Calculated change in volume per atom and distance to the site's neighbours for 8 aluminium-doped crystals that contain oxygen (PET-OMat-S+D3(BJ), UPET 0.3.1).

| crystal | crystal structure | defect | change in volume (%) | mean distance to neighbours (Å) |
|---|---|---|---|---|
| SiGeO4 | C222_1 | Al-doped, cell of 24 atoms | 3.00 | 1.753 |
| CaMgC2O6 | R-3 | Al-doped, cell of 40 atoms | 2.82 | 1.696 |
| ZnBe3O4 | I-42m | Al-doped, +0.5% biaxial strain in the (001) plane, cell of 40 atoms | 1.98 | 1.772 |
| Mg2ZnCdO4 | P4mm | Al-doped, cell of 32 atoms | 1.17 | 1.903 |
| MgZn3O4 | P-43m | Al-doped, cell of 32 atoms | -0.07 | 1.805 |
| ZnCdO2 | P3m1 | Al-doped, −2.4% biaxial strain in the (0001) plane, cell of 36 atoms | -0.10 | 1.805 |
| Mg2HfGeO6 | R3 | Al-doped, cell of 40 atoms | -1.33 | 1.951 |
| Cr2CdO4 | spinel | Al-doped, cell of 28 atoms | -3.62 | 1.852 |

On the whole, crystals with a larger change in volume per atom have a smaller distance to the site's neighbours, though not without exception. Compare Al-doped Mg2ZnCdO4 with Al-doped ZnCdO2: Al-doped Mg2ZnCdO4 has the larger change in volume per atom (1.17 % against -0.10 %) but the larger distance to the site's neighbours (1.903 Å against 1.805 Å). Of all entries, Al-doped Mg2HfGeO6 shows the largest distance to the site's neighbours (1.951 Å) and Al-doped CaMgC2O6 the smallest (1.696 Å).